Crystals of space group Cmmm: bulk modulus, entropy at 298 K, shear modulus and longitudinal speed of sound

Below you'll find bulk modulus, entropy at 298 K, shear modulus and longitudinal speed of sound for 9 crystals of space group Cmmm. These are calculated values. I used VASP with PBEsol.

```
crystal,bulk modulus (GPa),entropy at 298 K (J/(K·mol of atoms)),shear modulus (GPa),longitudinal speed of sound (km/s)
TiMo,190,30,46,5.69
NbMo3,255,29,110,6.34
NbAl,155,26,75,6.47
AlMo,190,26,85,6.66
ScZrNi4Si4,172,24,79,6.82
ScHfCo4Si4,189,23,106,6.75
Al4RuOs,191,22,139,6.84
ScAlIn2N4,203,21,117,7.38
Si2SnPbO8,223,16,107,7.33
```

Crystals with a higher entropy at 298 K mostly have a lower longitudinal speed of sound. It's a tendency, not a rule. It doesn't hold for every pair. ScZrNi4Si4 has an entropy at 298 K of 24 J/(K·mol of atoms) and ScHfCo4Si4 one of 23 J/(K·mol of atoms). Still, the longitudinal speed of sound of ScZrNi4Si4 (6.82 km/s) is higher than that of ScHfCo4Si4 (6.75 km/s). I split the table. The 3 crystals that contain molybdenum average 28 J/(K·mol of atoms) in entropy at 298 K. The remaining ones average 22 J/(K·mol of atoms).